Table: change in volume per atom and distance to the site's neighbours for point defects in crystals that contain oxygen

Runs with MACE-MPA-0 in MACE give the change in volume per atom and distance to the site's neighbours of 13 point defects in crystals that contain oxygen shown below.

```json
[
  {"crystal": "ZnAl2O4", "crystal structure": "spinel", "defect": "25% Si", "change in volume (%)": -2.047, "mean distance to neighbours (Å)": 1.838},
  {"crystal": "SiGeN2O", "crystal structure": "Cm", "defect": "P-doped, cell of 30 atoms", "change in volume (%)": 2.572, "mean distance to neighbours (Å)": 2.170},
  {"crystal": "KTaO3", "crystal structure": "cubic perovskite", "defect": "25% Ba", "change in volume (%)": 2.227, "mean distance to neighbours (Å)": 2.855},
  {"crystal": "Zn3CdO4", "crystal structure": "P3m1", "defect": "Li-doped, cell of 32 atoms", "change in volume (%)": -1.233, "mean distance to neighbours (Å)": 2.035},
  {"crystal": "Ba2ZrTiO6", "crystal structure": "Fm-3m", "defect": "Ta-doped, cell of 40 atoms", "change in volume (%)": -0.793, "mean distance to neighbours (Å)": 2.037},
  {"crystal": "RuO2", "crystal structure": "rutile", "defect": "25% Bi", "change in volume (%)": 9.412, "mean distance to neighbours (Å)": 2.227},
  {"crystal": "Mg3ZnO4", "crystal structure": "Pm-3m", "defect": "Cu-doped, cell of 32 atoms", "change in volume (%)": -0.376, "mean distance to neighbours (Å)": 2.137},
  {"crystal": "InCuO2", "crystal structure": "R-3m", "defect": "Ni-doped, cell of 28 atoms", "change in volume (%)": -0.042, "mean distance to neighbours (Å)": 1.872},
  {"crystal": "MgZn3O4", "crystal structure": "Pm", "defect": "6.25% N", "change in volume (%)": -0.044, "mean distance to neighbours (Å)": 1.935},
  {"crystal": "GeO2", "crystal structure": "Pbcn", "defect": "Li-doped, cell of 24 atoms", "change in volume (%)": 1.740, "mean distance to neighbours (Å)": 2.026},
  {"crystal": "BiFeO3", "crystal structure": "R3c", "defect": "Cu-doped, cell of 40 atoms", "change in volume (%)": -0.743, "mean distance to neighbours (Å)": 2.111},
  {"crystal": "KAs4ClO6", "crystal structure": "P6/mmm", "defect": "Bi-doped, cell of 36 atoms", "change in volume (%)": 9.150, "mean distance to neighbours (Å)": 2.203},
  {"crystal": "Re2PbO6", "crystal structure": "R-3m", "defect": "Bi-doped, cell of 27 atoms", "change in volume (%)": 2.882, "mean distance to neighbours (Å)": 2.302}
]
```

Crystals with a larger change in volume per atom tend to have a larger distance to the site's neighbours as well. Not every pair follows the rule. The change in volume per atom of Ni-doped InCuO2 is larger than that of Ta-doped Ba2ZrTiO6, −0.042 % against −0.793 %, yet its distance to the site's neighbours, 1.872 Å, is smaller than that of Ta-doped Ba2ZrTiO6, 2.037 Å. The distance to the site's neighbours is largest for KTaO3 with 25% Ba, at 2.855 Å, and smallest for ZnAl2O4 with 25% Si, at 1.838 Å.